**Table: volume per atom, formation energy and net spin moment per atom for crystals of space group P4/mmm that contain oxygen**

The volume per atom, formation energy and net spin moment per atom of 7 crystals of space group P4/mmm that contain oxygen follow, all computed in SIESTA with WC.

```
crystal    volume per atom (Å³)  formation energy (eV/atom)  net moment per atom (μB)
TiCrPb2O6                11.733                     −2.0913                      0.20
TiMnPb2O6                11.715                     −2.0262                      0.30
Sr2TaFeO6                12.351                     −2.9003                      0.38
Sr2CoNiO5                11.896                     −2.0172                      0.44
Ba2CoNiO5                13.068                     −1.9421                      0.48
Sr2MnCoO5                12.075                     −2.2739                      0.62
Ba2MnCoO5                13.255                     −2.1984                      0.66
```

Of all entries, Ba2MnCoO5 has the largest volume per atom, 13.255 Å³, and TiMnPb2O6 the smallest, 11.715 Å³. A larger net spin moment per atom mostly goes with a larger volume per atom.

Exceptions exist, among them TiMnPb2O6 and TiCrPb2O6. The net spin moment per atom of TiMnPb2O6 is larger (0.30 μB versus 0.20 μB), while its volume per atom is smaller (11.715 Å³ versus 11.733 Å³). Averaged over the 4 crystals that contain cobalt, the volume per atom is 12.573 Å³. The others average 11.933 Å³.

Calculations like these leave open whether each crystal can actually be made. Some are purely hypothetical.